### Crystals of space group Pmmm that contain boron: lattice parameter b, minimum optical phonon frequency, lattice parameter a and Young's modulus

We ran MACE-MPA-0 calculations in MACE for 10 crystals of space group Pmmm that contain boron. The table shows the resulting lattice parameter b, minimum optical phonon frequency, lattice parameter a and Young's modulus.

| crystal | b (Å) | min. optical phonon at Γ (cm⁻¹) | a (Å) | Young's modulus (GPa) |
|---|---|---|---|---|
| TaInB4 | 3.778 | -161 | 3.0601 | 184.1 |
| NbAlB4 | 3.337 | 162 | 3.0499 | 352.8 |
| TaAlB4 | 3.311 | 161 | 3.0385 | 369.7 |
| HfMoB4 | 3.366 | 125 | 3.1075 | 450.6 |
| TaMoB4 | 3.293 | 72 | 3.0735 | 461.9 |
| VMnB4 | 2.984 | 177 | 2.9734 | 466.8 |
| ScNbB4 | 3.432 | 208 | 3.1101 | 473.3 |
| ScCrB4 | 3.241 | 244 | 3.0341 | 487.5 |
| TiMoB4 | 3.231 | 206 | 3.0462 | 552.6 |
| VMoB4 | 3.143 | 165 | 3.0118 | 556.6 |

Where the lattice parameter b is larger, the lattice parameter a is usually larger too. TaInB4 and HfMoB4 break the trend. With 3.778 Å, the lattice parameter b of TaInB4 is larger than the 3.366 Å of HfMoB4. The lattice parameter a of TaInB4 is smaller, though: 3.0601 Å against 3.1075 Å. The lattice parameter a is largest for ScNbB4, with 3.1101 Å, and smallest for VMnB4, with 2.9734 Å. Read negative frequencies in the table as imaginary ones. If one occurs, the structure is not stable in this form.